Calculated density and lattice parameter a of crystals with the cubic perovskite structure that contain oxygen

Calculations with PET-OMat-S in UPET were carried out for 7 crystals with the cubic perovskite structure that contain oxygen. The table gives the resulting density and lattice parameter a. Unlike the other columns, the mean atomic mass is derived from the formula alone and was not calculated.

| crystal | density (g/cm³) | mean atomic mass (u) | a (Å) |
|---|---|---|---|
| CaVO3 | 4.044 | 28 | 3.8502 |
| MgCoO3 | 4.338 | 26 | 3.6899 |
| SrSiO3 | 5.391 | 33 | 3.6945 |
| SrGeO3 | 6.021 | 42 | 3.8581 |
| SrSnO3 | 6.073 | 51 | 4.1122 |
| LaNiO3 | 7.091 | 49 | 3.8600 |
| SmAgO3 | 7.634 | 61 | 4.0536 |

The lattice parameter a ranges from 3.6899 Å for MgCoO3 to 4.1122 Å for SrSnO3. A higher mean atomic mass mostly goes together with a larger lattice parameter a in this table. Not every pair follows the trend, however. SrSiO3 has a higher mean atomic mass than CaVO3, with 33 u compared with 28 u, but its lattice parameter a of 3.6945 Å is smaller than the 3.8502 Å of CaVO3. Descending one group of the periodic table gives the series SrSiO3 3.6945 Å, SrGeO3 3.8581 Å, SrSnO3 4.1122 Å. The lattice parameter a increases steadily along it.